## Band gaps results for crystals that contain hafnium

The table below lists the band gaps of 16 crystals that contain hafnium, calculated with GLLB-SC in GPAW. The geometries used were taken from prior relaxations with PBE. The mean atomic mass column was taken from the formula, not from the calculations.

| crystal | structure | mean atomic mass (u) | band gap (eV) |
|---|---|---|---|
| Hf3SnC4 | P-43m | 87.78 | 1.6 |
| Hf3N4 | Fd-3m | 84.50 | 2.5 |
| HfO2 | P4_2/nmc | 70.16 | 7.8 |
| ZrHf3O8 | Amm2 | 62.89 | 7.7 |
| HfGeO3 | Amm2 | 59.82 | 4.4 |
| Ba2HfTiO6 | P4/mmm | 59.70 | 4.4 |
| Ba2HfTiO6 | Pmm2 | 59.70 | 4.5 |
| HfSiC2 | R3m | 57.65 | 2.4 |
| ZrHf2TiO8 | P-4m2 | 52.01 | 4.2 |
| ZrHf2TiO8 | P-42m | 52.01 | 5.7 |
| HfTiO4 | P-42_1m | 48.39 | 4.4 |
| Zr3HfO8 | P1 | 48.35 | 6.7 |
| Li2HfN2 | P-3m1 | 44.08 | 3.6 |
| ZrHfTi2O8 | C2/m | 41.12 | 4.2 |
| ZrHfTi2O8 | I-4 | 41.12 | 5.5 |
| HfTiSi2O8 | P1 | 34.21 | 6.9 |

The band gap did not follow the mean atomic mass in any evident way. The band gap was largest for HfO2 (7.8 eV) and smallest for Hf3SnC4 (1.6 eV).